We calculated the minimum direct gaps of 11 crystals of space group I4/m with HSE06, using the unnamed code, and collect the results here. All calculations start from structures relaxed with PBE. The mean atomic mass is included for reference and follows from the formula, not from any calculation. Whether all of these crystals can actually be made is not something these calculations tell us. Some exist only on paper.

```
crystal    mean atomic mass (u)  minimum direct gap (eV)
Ba2CaTeO6                  53.8                     4.80
Sr2ZrTiO6                  41.0                     4.15
Ca2ScVO6                   27.2                     2.93
Zr4HfO10                   46.9                     5.27
Sr2HfSnO6                  56.8                     5.58
Mg2ZrTiO6                  28.4                     4.02
Ba2CaWO6                   59.5                     4.28
PbTiO3                     60.6                     3.68
ZrTiPb2O6                  64.9                     3.65
Ba2CaMoO6                  50.7                     3.50
Ca2ZrTiO6                  31.5                     4.43
```

Across the table, the minimum direct gap does not follow the mean atomic mass in any obvious way.